We calculate the band gaps of 9 crystals of space group P-43m with PBEsol in FLEUR MaX-R8.1, and the table below gives the results. A relaxation with r2SCAN provides the crystal structures for these calculations. The column of mean atomic masses needs no calculation, since the formula fixes it.

| crystal | mean atomic mass (u) | band gap (eV) |
|---|---|---|
| VCu3S4 | 46.2 | 1.024 |
| Be4Te3O | 54.4 | 0.000 |
| In4Sb3P | 106.9 | 0.000 |
| MgHg3Te4 | 142.1 | 0.000 |
| Be4Se3O | 36.1 | 1.474 |
| In4BiSb3 | 129.2 | 0.000 |
| Be4S3O | 18.5 | 2.342 |
| Lu3YNi4Sb4 | 111.3 | 0.225 |
| Sc4Au4Ge3Sn | 108.7 | 0.245 |

We see mean atomic mass and band gap move in opposite directions in most rows: a crystal with a higher mean atomic mass usually has a smaller band gap. The tendency does not hold for Lu3YNi4Sb4 and Be4Te3O. Although Lu3YNi4Sb4 has the higher mean atomic mass of the two, 111.3 u against 54.4 u, its band gap of 0.225 eV is larger than the 0.000 eV of Be4Te3O. Among the crystals that contain beryllium, 3 in all, the mean band gap is 1.272 eV. For the rest it is 0.249 eV. Going down the group in the series Be4S3O 2.342 eV, Be4Se3O 1.474 eV, Be4Te3O 0.000 eV, the band gap decreases at every step.